Listed here are band gaps for 7 crystals of space group P3_121. They were obtained from calculations with the unnamed plane-wave code at the r2SCAN level. Structures were taken from a prior relaxation with PBE. Mean atomic masses in the table are derived from the formulae, not from the calculations.

| crystal | band gap (eV) | mean atomic mass (u) |
|---|---|---|
| SiO2 | 6.35 | 20.03 |
| AlPO4 | 6.25 | 20.33 |
| GaPO4 | 5.06 | 27.45 |
| FePO4 | 2.18 | 25.14 |
| Se | 1.27 | 78.97 |
| Te | 0.38 | 127.60 |
| CoPO4 | 0.37 | 25.65 |

In this table the band gap is largest for SiO2 and smallest for CoPO4, with values of 6.35 eV and 0.37 eV. In general, the mean atomic mass is lower where the band gap is larger. The relation is a tendency, not a rule. Se and CoPO4 do not follow this tendency. Se has the larger band gap (1.27 eV against 0.37 eV), but its mean atomic mass (78.97 u) is higher than that of CoPO4 (25.65 u).